For 14 crystals of space group Pm, the effective hole mass and effective electron mass were calculated with LDA using GPAW 26.7.0, and the results are collected in the table below. The crystal structures had been relaxed with PBE before these calculations were carried out. The mean atomic mass needs no calculation, since it follows from the formula alone.

```
crystal        mean atomic mass (u)  hole mass (mₑ)  electron mass (mₑ)
Cs2SnPbBr3Cl3                  93.8             0.2               0.210
MgZn2CdTe3Se                   91.2             0.5               0.078
Mg4Zn4Te5Se3                   77.1             0.3               0.110
Ta3SbO10                       58.9             2.2               0.637
Al4Sb2AsP                      57.2             0.3               0.291
Al3InAs2P2                     50.9             0.2               0.331
Al5GaAs5P                      50.9             0.3               0.316
AlGa2InP4                      50.6             0.2               0.156
AlGa3In4N8                     50.5             0.2               0.073
Ga3In4BN8                      49.5             0.2               0.075
HfSiGeN4                       47.9             1.3               0.385
MgZnGe2O4                      37.4             1.6               0.924
ZrSiGeN4                       35.4             1.4               0.427
Si3Ge3N8                       29.6             1.2               0.388
```

Crystals with a larger effective hole mass tend to have a larger effective electron mass as well, although the trend is not perfect. The trend does not hold everywhere. Compare MgZn2CdTe3Se and Al3InAs2P2, with an effective hole mass of 0.5 mₑ and 0.2 mₑ respectively. Although MgZn2CdTe3Se has the larger effective hole mass, its effective electron mass of 0.078 mₑ is smaller than the 0.331 mₑ found for Al3InAs2P2. The mean effective electron mass is 0.531 mₑ among the 4 crystals that contain germanium and 0.228 mₑ among the remainder. At the top of the range for effective electron mass is MgZnGe2O4, with 0.924 mₑ. At the bottom is AlGa3In4N8, with 0.073 mₑ.